**Computed outward shift of the neighbours, defect formation energy and maximum shift of a host atom for point defects in crystals that contain germanium**

Listed below are 10 point defects in crystals that contain germanium with their outward shift of the neighbours, defect formation energy and maximum shift of a host atom, all calculated with PBE using the unnamed plane-wave code.

```
crystal,crystal structure,defect,mean outward shift of neighbours (Å),defect formation energy (eV),max. shift of a host atom (Å)
HfTiGe2O8,Immm,"O vacancy (next to 1 Ge, 1 Hf and 1 Ti), cell of 35 atoms",-0.118,4.4,0.65
SiGe,wurtzite,"Ge vacancy, cell of 35 atoms",-0.255,3.2,0.33
Ni4Si3Ge,Pm,"Si vacancy (next to 6 Ni and 2 Si), cell of 31 atoms",0.026,1.9,0.13
Si3Ge3Sn2,Cm,"Si vacancy (site 1 of 3), cell of 31 atoms",-0.399,1.5,0.59
GeSn,Pmma,"Ge vacancy, cell of 31 atoms",-0.455,1.4,0.69
Si2GeSnC2,P3m1,"C vacancy (next to 1 Si), cell of 23 atoms",-0.089,0.7,0.11
WMoSi2Ge2,Amm2,"W-on-Mo antisite, cell of 36 atoms",0.003,0.6,0.01
Cu2GeSe3,Cc,"Cu-on-Ge antisite, cell of 36 atoms",-0.064,0.3,0.11
Zn3Ag3Ge2,Pmm2,"Zn vacancy (site 2 of 2), cell of 31 atoms",-0.057,0.1,0.25
SiGe3,R-3m,"Ge-on-Si antisite, +1% biaxial strain in the (0001) plane, cell of 32 atoms",0.039,0.0,0.04
```

The maximum shift of a host atom ranges from 0.01 Å for the W-on-Mo antisite in WMoSi2Ge2 to 0.69 Å for the Ge vacancy in GeSn. As a tendency, the maximum shift of a host atom and the outward shift of the neighbours move in opposite directions. The tendency does not hold for the Zn vacancy in Zn3Ag3Ge2 and the C vacancy in Si2GeSnC2. Although the Zn vacancy in Zn3Ag3Ge2 has a larger maximum shift of a host atom, 0.25 Å against 0.11 Å, its outward shift of the neighbours of −0.057 Å is larger than the −0.089 Å of the C vacancy in Si2GeSnC2. For the 3 crystals that contain tin, the mean maximum shift of a host atom is 0.46 Å, against 0.22 Å for the rest.